### Maximum atomic spin moment and mean nearest-neighbour distance for a set of films with (001) faces that contain cobalt

Listed below are 12 films with (001) faces that contain cobalt. For each, the maximum atomic spin moment and mean nearest-neighbour distance were obtained by calculation with PBE in GPAW 26.7.0.

| crystal | crystal structure | film | max. spin moment of an atom (μB) | mean nearest-neighbour distance (Å) |
|---|---|---|---|---|
| Co2Pd3(001) | – | 10 Å, Co at the surface | 2.093 | 2.595 |
| CoCu2(001) | I4/mmm | 11.2 Å | 1.679 | 2.497 |
| Co2Ir(001) | C2/c | 4.2 Å | 1.877 | 2.490 |
| Co5Cu2(001) | – | 12 Å, Cu at the surface | 1.758 | 2.483 |
| Fe2Co5(001) | – | 12 Å, Fe at the surface | 2.758 | 2.481 |
| Co5Ni2(001) | – | 12 Å, Ni at the surface | 1.768 | 2.460 |
| MnFe2CoNi2(001) | P2/m | 6.1 Å | 3.114 | 2.442 |
| FeCo4(001) | Immm | 12.6 Å | 2.627 | 2.433 |
| Fe2CoNi(001) | Cmcm | 6.2 Å | 2.917 | 2.422 |
| Fe5Co2(001) | – | 10 Å, Co at the surface | 2.528 | 2.419 |
| Co(001) | fcc | 3.5 Å | 1.800 | 2.383 |
| CoGe(001) | P2_13 | 9.3 Å | 0.498 | 2.366 |

The largest mean nearest-neighbour distance in the table belongs to Co2Pd3(001), with 2.595 Å, and the smallest to CoGe(001), with 2.366 Å. For the crystals in the table, the mean nearest-neighbour distance does not follow the maximum atomic spin moment in any evident way.